**A survey of films that contain nitrogen: computed ionisation energy and electron affinity**

Gathered in the table are 14 films that contain nitrogen, together with their ionisation energy and electron affinity as calculated with CP2K using LDA. The structures had been optimised beforehand with PBEsol, a different method from that of the present calculations.

```
crystal            crystal structure    film  ionisation energy (eV)  electron affinity (eV)
B2PN(11-20)                     P3m1   4.3 Å                   5.640                     5.5
B2AsN(010)                      C2/m   5.3 Å                   5.338                     5.2
GaAlN2(11-20)                   R-3m   7.3 Å                   4.783                     4.7
AlIn2P2N(11-20)                 P3m1   5.8 Å                   5.337                     4.7
ZnGeN2(010)                   P2_1/c   6.4 Å                   6.124                     4.5
Al2In2AsN3(010)                   Cm   7.0 Å                   5.390                     4.5
AlGaAsN(11-20)                  P3m1   5.3 Å                   5.116                     4.3
Sc2GaInN4(110)                P4/mmm   9.0 Å                   4.365                     4.2
Sc3Ga2N5(110)                 I4/mmm   4.4 Å                   4.213                     3.7
Sc2AlN3(001)                  I4/mmm  13.0 Å                   3.455                     3.4
ScGaN2(10-10)                   R-3m   4.5 Å                   3.343                     3.3
Sc2GaN3(001)                  I4/mmm   6.6 Å                   3.821                     3.0
NaSnN(11-20)                  P6_3mc  10.0 Å                   3.627                     2.9
Sc2Al3InN6(10-10)               P31m  14.8 Å                   4.502                     2.4
```

On the whole, the ionisation energy and the electron affinity rise together: where the ionisation energy is higher, the electron affinity is usually larger too. One pair that goes against it is Sc2Al3InN6(10-10) and Sc2AlN3(001). Although Sc2Al3InN6(10-10) has the higher ionisation energy, 4.502 eV compared with 3.455 eV, its electron affinity of 2.4 eV is smaller than the 3.4 eV of Sc2AlN3(001).